**Calculated density and mean nearest-neighbour distance of crystals that contain aluminium**

We calculated the density and mean nearest-neighbour distance of 20 crystals that contain aluminium. The calculations used PBEsol and were run in VASP 6.6.1.

| crystal | structure | density (g/cm³) | mean nearest-neighbour distance (Å) |
|---|---|---|---|
| Al3Ga2B3N8 | Pm | 4.284 | 1.7020 |
| BaAlBO3F2 | P-62c | 4.546 | 1.7315 |
| Sc4AlBN6 | P3m1 | 3.406 | 1.9124 |
| ScAlGa2N4 | P3m1 | 4.687 | 1.9472 |
| AlGa2N3 | Immm | 6.376 | 2.0661 |
| AlGa3Sb2N2 | Cmm2 | 5.706 | 2.1312 |
| Al2In4P3N3 | Cm | 4.978 | 2.1722 |
| Al3Ga2In3P7N | Cm | 4.004 | 2.2867 |
| Al5Co3Cu4 | Cmm2 | 6.127 | 2.3424 |
| Al2Ga2AsP3 | Fmm2 | 3.589 | 2.3727 |
| AlGa5SbAs5 | P3m1 | 5.092 | 2.4720 |
| Al5SbAs4 | Cm | 3.834 | 2.4784 |
| TaAlCu2 | P4mm | 10.131 | 2.5537 |
| Al2CuPt | P4mm | 9.121 | 2.5784 |
| Al4AuPd | Cccm | 6.913 | 2.6353 |
| Al3GaTe2Se2 | C2 | 4.827 | 2.6355 |
| Al3Ga2InSb6 | P3m1 | 4.927 | 2.6767 |
| Ti5Al10Co | P4mm | 3.911 | 2.7030 |
| TiNbAl10 | R-3 | 3.547 | 2.7376 |
| Mg10AlAs | Amm2 | 2.251 | 2.9955 |

Across these crystals, the density says little about the mean nearest-neighbour distance. Of all crystals in the table, TaAlCu2 has the highest density and Mg10AlAs the lowest.